Using SIESTA with vdW-DF, we calculated the band gaps of 15 crystals that contain lithium. The table summarises these values. The crystal structures were not relaxed with the same method. That step had already been done with PBEsol. The mean atomic mass follows from the formula and does not depend on the calculations.

<table>
<tr><th>crystal</th><th>structure</th><th>mean atomic mass (u)</th><th>band gap (eV)</th></tr>
<tr><td>LiZnFe2As2</td><td>Pmma</td><td>56</td><td>0.00</td></tr>
<tr><td>Li3RuC4</td><td>Immm</td><td>21</td><td>0.00</td></tr>
<tr><td>Li4MgHg2Ge</td><td>R3m</td><td>66</td><td>0.00</td></tr>
<tr><td>Li2FeO3</td><td>C2/m</td><td>20</td><td>0.00</td></tr>
<tr><td>LiCr4AsO8</td><td>I-4m2</td><td>30</td><td>0.96</td></tr>
<tr><td>Na3LiS4</td><td>P-6m2</td><td>26</td><td>1.34</td></tr>
<tr><td>NaLiNb2O6</td><td>R3</td><td>31</td><td>3.11</td></tr>
<tr><td>NaLiTa2O6</td><td>R3</td><td>49</td><td>3.34</td></tr>
<tr><td>LiNbO3</td><td>P2_1/c</td><td>30</td><td>3.35</td></tr>
<tr><td>Li2TaNbO6</td><td>R3</td><td>38</td><td>3.47</td></tr>
<tr><td>Li2S</td><td>antifluorite</td><td>15</td><td>3.69</td></tr>
<tr><td>LiTaO3</td><td>P2_1/c</td><td>47</td><td>4.02</td></tr>
<tr><td>LiI</td><td>rock salt</td><td>67</td><td>4.53</td></tr>
<tr><td>LiBr</td><td>rock salt</td><td>43</td><td>5.56</td></tr>
<tr><td>Li2BeSiO4</td><td>C222_1</td><td>14</td><td>6.07</td></tr>
</table>

For this set of crystals, the mean atomic mass and the band gap vary without any clear link between them. Although Li4MgHg2Ge and LiI share nearly the same mean atomic mass, 66 u and 67 u, they differ clearly in band gap, which is 0.00 eV for Li4MgHg2Ge and 4.53 eV for LiI.